**Calculated net spin moments per atom for crystals that contain manganese**

The table below covers 18 crystals that contain manganese. Its columns give the net spin moments per atom. None of these values was measured. They come from PBEsol calculations in VASP. The crystal structures were relaxed beforehand with a different method, PBE. The column for mean atomic mass needs no calculation. The formula gives it directly.

| crystal | structure | mean atomic mass (u) | net moment per atom (μB) |
|---|---|---|---|
| MnZnPI | Cm | 69.55 | 0.0 |
| Mn2PI | Cm | 66.94 | 0.0 |
| MnCoO3 | R-3 | 32.37 | 0.0 |
| MnSnO3 | R-3 | 44.33 | 0.0 |
| Mn2CoNi | Pmmm | 56.88 | 0.0 |
| MnAl9CdMo | P-6m2 | 42.18 | 0.1 |
| Ca4Mn2In2O11 | P4/mmm | 35.57 | 0.3 |
| ScMn2CuS4 | P4/mmm | 43.33 | 0.3 |
| MnHgPI | P3m1 | 103.35 | 0.7 |
| MnTl2CoBr6 | P-3m1 | 100.21 | 0.8 |
| ScMn6Ge6 | P6/mmm | 62.34 | 0.9 |
| MgMn6Ga3As3 | P-6m2 | 60.61 | 1.0 |
| MnO2 | rutile | 28.98 | 1.0 |
| TiMnO3 | R-3 | 30.16 | 1.0 |
| MnBC | P-6m2 | 25.92 | 1.2 |
| MnFe2CoNi8 | P4/mmm | 57.93 | 1.3 |
| MnFeAs | P-62m | 61.90 | 1.5 |
| Mn2FeCo9 | P4/mmm | 58.01 | 1.6 |

In this table, the net spin moment per atom and the mean atomic mass show no clear relation.